## Formation energy, shear modulus, Debye temperature and mean nearest-neighbour distance for a set of crystals of space group R-3m that contain nitrogen

Shown below are 18 crystals of space group R-3m that contain nitrogen with their formation energy, shear modulus, Debye temperature and mean nearest-neighbour distance. All values were calculated with PET-OMat-S using UPET.

| crystal | formation energy (eV/atom) | shear modulus (GPa) | elastic Debye temperature (K) | mean nearest-neighbour distance (Å) |
|---|---|---|---|---|
| Sc4AlN5 | -1.7858 | 139 | 853 | 2.2085 |
| Y2Sc3N5 | -1.8479 | 130 | 719 | 2.3216 |
| Sc4InN5 | -1.5081 | 124 | 713 | 2.2680 |
| Sc4GaN5 | -1.5707 | 108 | 706 | 2.2300 |
| Ti2PN | -1.3427 | 103 | 671 | 2.2407 |
| Zr6TiN7 | -1.7919 | 133 | 636 | 2.2685 |
| Y2Sc2InN5 | -1.4077 | 109 | 609 | 2.3381 |
| Ga4InN5 | 0.0554 | 118 | 603 | 2.1674 |
| ZnSiN2 | -0.3708 | 78 | 597 | 2.0032 |
| TiMoN2 | -0.9810 | 95 | 567 | 2.1264 |
| Zr2Hf3N5 | -1.8136 | 133 | 504 | 2.2658 |
| TaCrN2 | -0.7118 | 110 | 491 | 2.1059 |
| Y2CN | -0.8848 | 74 | 488 | 2.4820 |
| Zr5HfN8 | -1.6269 | 77 | 480 | 2.1358 |
| TiPbN2 | -0.4266 | 81 | 422 | 2.2661 |
| Ta2Nb3N5 | -0.9193 | 67 | 379 | 2.2012 |
| Hf2Ta3N5 | -1.2732 | 85 | 365 | 2.2285 |
| In2TeN | 0.2611 | 20 | 199 | 2.6435 |

Of the crystals in the table, Sc4AlN5 has the highest shear modulus at 139 GPa, and In2TeN has the lowest, at 20 GPa. As a rule, the crystals with the higher shear modulus are also those whose Debye temperature is higher. One counterexample is Zr2Hf3N5, whose shear modulus of 133 GPa is higher than that of Sc4GaN5 (108 GPa), although its Debye temperature, 504 K, is lower than the 706 K of Sc4GaN5. Along Sc4AlN5 139 GPa, Sc4GaN5 108 GPa, Sc4InN5 124 GPa, one element changes down a single group, and the shear modulus goes up and down rather than in one direction.